The volume per atom and density of crystals that contain tantalum

Using SevenNet 0.13.0 and the SevenNet-l3i5 method, we computed the volume per atom and density for 8 crystals that contain tantalum, and the table gathers them in one place.

| crystal | volume per atom (Å³) | density (g/cm³) |
|---|---|---|
| Ba4Ta2O9 (P6_3/m) | 18.33 | 6.4 |
| TaCo3 (R-3m) | 12.02 | 12.4 |
| TaNbO5 (C2/m) | 14.30 | 5.9 |
| HfTa2Nb2N5 (I4mm) | 11.17 | 11.8 |
| Ba2YTaO6 (Fm-3m) | 15.59 | 6.8 |
| TaWMo2As2P2 (Pm) | 15.90 | 10.0 |
| TiTaAlC (P-3m1) | 14.25 | 7.8 |
| Ta3Co3Si2Ge (P-6) | 13.72 | 11.4 |

As a rule of thumb, the volume per atom runs against the density here. A crystal whose density is higher mostly has a volume per atom that is smaller. The tendency does not hold everywhere. Compared with TaNbO5, TaWMo2As2P2 has a higher density (10.0 g/cm³ against 5.9 g/cm³) but a larger volume per atom (15.90 Å³ against 14.30 Å³). The atoms of TaWMo2As2P2 occupy more space than those of TaNbO5, yet TaWMo2As2P2 is still the denser crystal. This is because its atoms are heavier on average: 96.1 u for TaWMo2As2P2 against 50.6 u for TaNbO5. The largest volume per atom belongs to Ba4Ta2O9 (18.33 Å³), while HfTa2Nb2N5 has the smallest (11.17 Å³). The 3 crystals that contain oxygen have a mean volume per atom of 16.07 Å³, while the rest average 13.41 Å³.